For this part of the report, 17 crystals that contain germanium were calculated with PET-OMat-S in UPET, and their mean nearest-neighbour distance and elastic constant C44 are given in the table. These calculations did not show whether all of these crystals can actually be made, and some of them exist only on paper.

| crystal | structure | mean nearest-neighbour distance (Å) | C44 (GPa) |
|---|---|---|---|
| GeO2 | P3_121 | 1.77 | 34.4 |
| WGe3Pb3O12 | R3 | 1.88 | 12.8 |
| TaGeC2 | P3m1 | 2.04 | 48.4 |
| Fe6GeSnC2 | P4/mmm | 2.04 | 90.0 |
| Co5Ni2SiGe3 | P-6m2 | 2.33 | 54.4 |
| Ni2Ru2SiGe | P4mm | 2.37 | 54.0 |
| Si3Ge | P3m1 | 2.38 | 48.5 |
| Pt2Ir2SiGe | P3m1 | 2.48 | 83.8 |
| ZrNiGe | P6_3mc | 2.52 | 97.1 |
| NiPdGe | P6_3/mmc | 2.52 | 14.7 |
| Hf2SiGeS2 | P-4m2 | 2.63 | 77.7 |
| Pd3Pt2Ge2Sn3 | P3m1 | 2.64 | 17.2 |
| TaNiGe2 | I4/mmm | 2.69 | 17.1 |
| ScAuGe | half-Heusler | 2.72 | 54.1 |
| ScTaGe2Te2 | P4mm | 2.84 | 63.3 |
| Mg2AuGe | F-43m | 2.91 | 14.2 |
| Ca2Ge | antifluorite | 3.12 | 17.6 |

No clear relation between elastic constant C44 and mean nearest-neighbour distance could be seen in this table. Of all the crystals in the table, Ca2Ge had the largest mean nearest-neighbour distance (3.12 Å), and GeO2 had the smallest mean nearest-neighbour distance (1.77 Å).